This table reports calculated formation energy and maximum zone-centre phonon frequency without LO shift for 15 crystals of space group Pmmn. The calculations used PET-OMat-S in UPET.

```
crystal	formation energy (eV/atom)	max. phonon at Γ, no LO shift (cm⁻¹)
Ag2PdSn	-0.205	161.37
Cu2AuSn	-0.039	184.67
Cu3Bi	0.138	213.78
NiPd	0.030	233.76
Co3Ag	0.310	245.09
CoCu	0.110	265.74
TaVNi4	-0.261	297.70
ZrTiSi2	-0.563	388.51
TiNiSi2	-0.493	408.32
NiSi	-0.455	412.41
Zr2SiC	-0.688	554.41
Hf2SiC	-0.677	594.19
Ti2SiC	-0.597	639.30
HfNbN2	-1.430	640.96
ZrSiN2	-0.814	733.73
```

The lowest maximum zone-centre phonon frequency without LO shift in the table is that of Ag2PdSn (161.37 cm⁻¹), and the highest maximum zone-centre phonon frequency without LO shift is that of ZrSiN2 (733.73 cm⁻¹). A higher formation energy generally goes with a lower maximum zone-centre phonon frequency without LO shift in this set. Comparing Co3Ag with Ag2PdSn gives a counterexample. The formation energy of Co3Ag (0.310 eV/atom) exceeds that of Ag2PdSn (-0.205 eV/atom), while the maximum zone-centre phonon frequency without LO shift of Co3Ag (245.09 cm⁻¹) is higher than that of Ag2PdSn (161.37 cm⁻¹). A mean maximum zone-centre phonon frequency without LO shift of 532.98 cm⁻¹ is found for the 7 crystals that contain silicon, against 280.38 cm⁻¹ for the rest.